### Band gap, effective electron mass and effective hole mass across crystals that contain silicon

The values below are calculated with revPBE in SIESTA and cover the band gap, effective electron mass and effective hole mass of 6 crystals that contain silicon. Before these calculations, the crystal structures are relaxed with r2SCAN.

```
crystal    structure  band gap (eV)  electron mass (mₑ)  hole mass (mₑ)
Si9C             I-4            0.8               0.266             0.3
Si5Ge7P16         P1            0.4               0.367             0.7
SiGe3O8           C2            4.0               0.536             2.7
SiGeO4        C222_1            4.6               0.570             2.6
SiO2        P4_12_12            6.0               0.574             1.9
Si3GeO8           C2            5.0               0.661             2.4
```

The largest effective electron mass belongs to Si3GeO8, with 0.661 mₑ. At the other end, the effective electron mass of Si9C is smallest, with 0.266 mₑ. Crystals with a larger effective electron mass tend to have a larger band gap as well, although the trend is not strict. The tendency does not hold for Si5Ge7P16 and Si9C. With an effective electron mass of 0.367 mₑ, Si5Ge7P16 exceeds Si9C (0.266 mₑ) in this respect, but its band gap of 0.4 eV is smaller than that of Si9C, which is 0.8 eV. Calculations with revPBE usually give band gaps below the measured values.